The table lists the densities of states near the Fermi level of 7 crystals of two elements, calculated with LAK in VASP 6.6.1. All calculations start from structures relaxed with PBEsol. Unlike the other columns, the mean atomic mass needs no calculation and follows from the formula.

```
crystal  structure  mean atomic mass (u)  DOS within 0.2 eV of the Fermi level (states/eV per atom)
Ag3Au        P-6m2                   130                                                      0.253
V3Ir         Pm-3n                    86                                                      0.527
YP2         P6/mmm                    50                                                      0.355
Ti2N      I4_1/amd                    37                                                      0.400
PdSi         P2_13                    67                                                      0.290
AlCu4         R-3m                    56                                                      0.301
Si3C          P3m1                    24                                                      0.173
```

No clear trend connects the mean atomic mass with the density of states near the Fermi level here. At the two ends of the density of states near the Fermi level range are V3Ir, with 0.527 states/eV per atom, and Si3C, with 0.173 states/eV per atom.